Computed density of states near the Fermi level and defect formation energy for point defects in crystals that contain gallium

This brief records the density of states near the Fermi level and defect formation energy calculated for 9 point defects in crystals that contain gallium. All values came from PBEsol calculations run in Quantum ESPRESSO 7.5.

\begin{tabular}{lrrrr}
\hline
crystal & crystal structure & defect & DOS within 0.4 eV of the Fermi level (states/eV per atom) & defect formation energy (eV) \\
\hline
Ti4Al3Ga & Cmmm & Al vacancy (next to 2 Al, 2 Ga and 8 Ti), cell of 31 atoms & 0.88 & 2.7 \\
NbVGa6 & C2/m & Ga vacancy (next to 8 Ga, 2 Nb and 2 V), cell of 23 atoms & 0.39 & 1.3 \\
YGa3 & P6\_3/mmc & Y vacancy, cell of 23 atoms & 0.40 & 0.9 \\
AlGaAsN & P3m1 & Ga vacancy (4-fold site), cell of 31 atoms & 0.14 & -0.1 \\
Al4Ga2PN5 & P3m1 & P-on-Al antisite (site 4 of 4), cell of 36 atoms & 0.10 & 5.2 \\
AlGa3As2N2 & Cmm2 & N-on-As antisite, cell of 32 atoms & 0.11 & -1.0 \\
GaBSb2 & R3m & Sb vacancy (next to 1 B and 3 Ga), cell of 27 atoms & 0.20 & 1.0 \\
Ga2PN & P3m1 & Cu interstitial, cell of 37 atoms & 0.08 & 1.5 \\
AlGaMo6 & Pm-3 & Al-on-Ga antisite, cell of 32 atoms & 0.43 & -0.2 \\
\hline
\end{tabular}

The P-on-Al antisite in Al4Ga2PN5 had the highest defect formation energy, at 5.2 eV, and the N-on-As antisite in AlGa3As2N2 the lowest, at -1.0 eV. The density of states near the Fermi level and the defect formation energy showed no evident connection across these crystals.